For 13 crystals of space group Cm, minimum direct gaps were computed using LDA in CP2K, and the results are collected below. All calculations start from structures relaxed with PBE+D3(BJ). Mean atomic mass follows from the chemical formula alone and is given for comparison.

```
crystal       minimum direct gap (eV)  mean atomic mass (u)
Ga3Te2Se                          0.5                 90.56
GaIn5Se5S                         0.2                 89.23
In2SeS                            0.2                 85.17
Ga3TeSe2                          0.4                 82.45
GaIn2Se2S                         0.4                 81.56
Sc2Sb2Te3S3                       0.8                 81.24
AlGaIn4Se3S3                      1.3                 74.09
Mo2TeS3                           1.3                 69.28
MoSeS                             1.4                 68.99
BiPN2Cl4                          0.9                 51.22
Si3Ge3As2P4                       0.5                 47.99
AlB5P3N3                          1.1                 18.00
AlB7N8                            2.0                 13.42
```

Crystals with a higher mean atomic mass mostly have a smaller minimum direct gap, though not in every case. Compare AlGaIn4Se3S3 with Si3Ge3As2P4. The mean atomic mass of AlGaIn4Se3S3 is 74.09 u, that of Si3Ge3As2P4 47.99 u, and yet the minimum direct gap of AlGaIn4Se3S3 (1.3 eV) is larger than that of Si3Ge3As2P4 (0.5 eV). Compare MoSeS with AlB5P3N3 as well. The mean atomic mass of MoSeS is higher (68.99 u vs 18.00 u), while the minimum direct gap of MoSeS is larger (1.4 eV vs 1.1 eV). Averaged over the 3 crystals that contain aluminium, the minimum direct gap is 1.5 eV, against 0.7 eV for the rest.